Here we look at 10 crystals of two elements. Their density of states near the Fermi level, product of resistivity and mean free path and Drude plasma energy were calculated in FLEUR MaX-R8.1 with WC, and the table below shows the results. All calculations start from structures that were relaxed with PBEsol in a previous step. The mean atomic mass is included for comparison. It follows from the formula rather than from any calculation.

```
crystal  structure  mean atomic mass (u)  DOS within 0.2 eV of the Fermi level (states/eV per atom)  resistivity × mean free path (×10⁻¹⁶ Ω m²)  Drude plasma energy (eV)
YAs      rock salt                 81.91                                                        0.1                                        56.1                      2.52
WC         WC type                 97.93                                                        0.1                                        24.7                      3.32
TiC      rock salt                 29.94                                                        0.1                                        23.6                      3.59
MgAu     CsCl type                110.64                                                        0.3                                         8.7                      8.83
AlNi     CsCl type                 42.84                                                        0.4                                         7.2                      7.26
GaNi     CsCl type                 64.21                                                        0.4                                         7.0                      7.30
VH2       fluorite                 17.65                                                        0.5                                         7.1                      5.15
YSe      rock salt                 83.94                                                        0.5                                        10.5                      6.50
WMo           Cmmm                139.90                                                        0.5                                         6.9                      8.16
CuMo        P4/mmm                 79.75                                                        0.7                                         5.9                      7.63
```

The product of resistivity and mean free path is largest for YAs, at 56.1 ×10⁻¹⁶ Ω m², and smallest for CuMo, at 5.9 ×10⁻¹⁶ Ω m². Crystals with a larger product of resistivity and mean free path tend to have a lower density of states near the Fermi level. You can see an exception in YSe and GaNi: YSe has the larger product of resistivity and mean free path of the two, 10.5 ×10⁻¹⁶ Ω m² compared with 7.0 ×10⁻¹⁶ Ω m², and still its density of states near the Fermi level (0.5 states/eV per atom) is higher than that of GaNi (0.4 states/eV per atom).